Below are 6 crystals of space group R3c that contain oxygen. The columns give their minimum direct gaps. These values come from PBEsol calculations in SIESTA 5.4.2. All structures had been relaxed with PBE before this step. Unlike the other values, the mean atomic mass is not computed. It comes from the formula alone.

| crystal | mean atomic mass (u) | minimum direct gap (eV) |
|---|---|---|
| BiFeO3 | 63 | 1.107 |
| ScBiO3 | 60 | 3.132 |
| HfZnO3 | 58 | 3.456 |
| MgZrO3 | 33 | 4.608 |
| ScAlO3 | 24 | 4.727 |
| MgSiO3 | 20 | 5.015 |

Of all crystals here, MgSiO3 has the largest minimum direct gap. Its value is 5.015 eV. The smallest minimum direct gap is that of BiFeO3, at 1.107 eV. Rank the crystals by minimum direct gap. Ranked by mean atomic mass, they appear in exactly the opposite order.